CP2K 2026.2 was used with PBEsol to calculate the volume per atom and maximum zone-centre phonon frequency without LO shift of the 12 crystals that contain sulfur tabulated below. Unlike the other columns, the mean atomic mass comes straight from the composition and involves no calculation of the crystal.

```json
[
  {"crystal": "Hf2P2S", "structure": "P-3m1", "volume per atom (Å³)": 18.4, "max. phonon at Γ, no LO shift (cm⁻¹)": 358, "mean atomic mass (u)": 90.20},
  {"crystal": "Sn2TeS", "structure": "P4/mmm", "volume per atom (Å³)": 28.9, "max. phonon at Γ, no LO shift (cm⁻¹)": 113, "mean atomic mass (u)": 99.27},
  {"crystal": "LiZnPS4", "structure": "I-4", "volume per atom (Å³)": 20.9, "max. phonon at Γ, no LO shift (cm⁻¹)": 538, "mean atomic mass (u)": 33.08},
  {"crystal": "TiSnS4", "structure": "Imma", "volume per atom (Å³)": 21.6, "max. phonon at Γ, no LO shift (cm⁻¹)": 355, "mean atomic mass (u)": 49.14},
  {"crystal": "In2S3", "structure": "R-3c", "volume per atom (Å³)": 22.3, "max. phonon at Γ, no LO shift (cm⁻¹)": 335, "mean atomic mass (u)": 65.16},
  {"crystal": "Al2S3", "structure": "R-3c", "volume per atom (Å³)": 17.3, "max. phonon at Γ, no LO shift (cm⁻¹)": 412, "mean atomic mass (u)": 30.03},
  {"crystal": "Ti3SnS8", "structure": "P-4", "volume per atom (Å³)": 24.7, "max. phonon at Γ, no LO shift (cm⁻¹)": 444, "mean atomic mass (u)": 43.23},
  {"crystal": "Pb4Se3S", "structure": "Pm-3m", "volume per atom (Å³)": 29.0, "max. phonon at Γ, no LO shift (cm⁻¹)": 101, "mean atomic mass (u)": 137.22},
  {"crystal": "GePbTeS", "structure": "R3m", "volume per atom (Å³)": 26.9, "max. phonon at Γ, no LO shift (cm⁻¹)": 183, "mean atomic mass (u)": 109.87},
  {"crystal": "YPb2PS6", "structure": "Fm-3m", "volume per atom (Å³)": 22.2, "max. phonon at Γ, no LO shift (cm⁻¹)": 411, "mean atomic mass (u)": 72.66},
  {"crystal": "Ga2S3", "structure": "R-3c", "volume per atom (Å³)": 18.2, "max. phonon at Γ, no LO shift (cm⁻¹)": 363, "mean atomic mass (u)": 47.13},
  {"crystal": "HfPbSO2", "structure": "P4/mmm", "volume per atom (Å³)": 17.1, "max. phonon at Γ, no LO shift (cm⁻¹)": 455, "mean atomic mass (u)": 89.95}
]
```

In most cases, the entries with a higher mean atomic mass are those with a lower maximum zone-centre phonon frequency without LO shift. HfPbSO2 and Ga2S3 go against this tendency. The mean atomic mass of HfPbSO2 is higher (89.95 u compared with 47.13 u), but its maximum zone-centre phonon frequency without LO shift, at 455 cm⁻¹, is higher than the 363 cm⁻¹ of Ga2S3. A further case is Hf2P2S, whose mean atomic mass (90.20 u) is higher than that of In2S3 (65.16 u) but whose maximum zone-centre phonon frequency without LO shift (358 cm⁻¹) is higher than that of In2S3 (335 cm⁻¹). The series Al2S3 412 cm⁻¹, Ga2S3 363 cm⁻¹, In2S3 335 cm⁻¹ replaces one element by the next member of its group each time, and the maximum zone-centre phonon frequency without LO shift decreases throughout.